## Crystals of space group P4/mmm: density, bulk modulus and mean nearest-neighbour distance

Below are 8 crystals of space group P4/mmm. Their density, bulk modulus and mean nearest-neighbour distance were calculated with PBEsol. The program was VASP 6.6.1. The column with the mean atomic mass needs no calculation. The formula determines it.

| crystal | density (g/cm³) | bulk modulus (GPa) | mean nearest-neighbour distance (Å) | mean atomic mass (u) |
|---|---|---|---|---|
| WMoO6 | 5.69 | 236 | 1.8979 | 47 |
| TaSF2 | 5.45 | 118 | 2.1021 | 63 |
| Sr2TiNbO6 | 5.50 | 186 | 2.1238 | 41 |
| HgPbF4 | 8.63 | 89 | 2.4462 | 81 |
| Ca6SiSnO2 | 3.31 | 63 | 2.5529 | 42 |
| TaAl2Rh | 9.36 | 183 | 2.7506 | 84 |
| Sn2SbAs | 6.96 | 65 | 2.9543 | 109 |
| Y2CdHg | 8.21 | 69 | 3.1831 | 123 |

The mean atomic mass and the density tend to rise together. There may be exceptions. An exception is Sn2SbAs. Its mean atomic mass of 109 u is higher than the 81 u of HgPbF4. Its density of 6.96 g/cm³ is lower than the 8.63 g/cm³ of HgPbF4.

The atoms of Sn2SbAs are heavier than those of HgPbF4. Yet Sn2SbAs has the lower density. The reason is the volume per atom: 25.88 Å³ for Sn2SbAs, 15.52 Å³ for HgPbF4. The extra volume more than makes up for the heavier atoms. Compare Y2CdHg with TaAl2Rh. The mean atomic mass is 123 u for Y2CdHg and 84 u for TaAl2Rh. Y2CdHg thus has the higher mean atomic mass. Its density is nevertheless lower, with 8.21 g/cm³ versus 9.36 g/cm³. This is another exception. Y2CdHg is less dense than TaAl2Rh even with heavier atoms. Density is the mean atomic mass divided by the volume per atom. The volume per atom is 24.83 Å³ for Y2CdHg and 14.98 Å³ for TaAl2Rh. The volume difference is what makes Y2CdHg less dense. No crystal in the table has a density above that of TaAl2Rh, which is 9.36 g/cm³. No crystal has one below that of Ca6SiSnO2, which is 3.31 g/cm³. Averaged over the 3 crystals that contain oxygen, the density is 4.83 g/cm³. Averaged over the others, it is 7.72 g/cm³.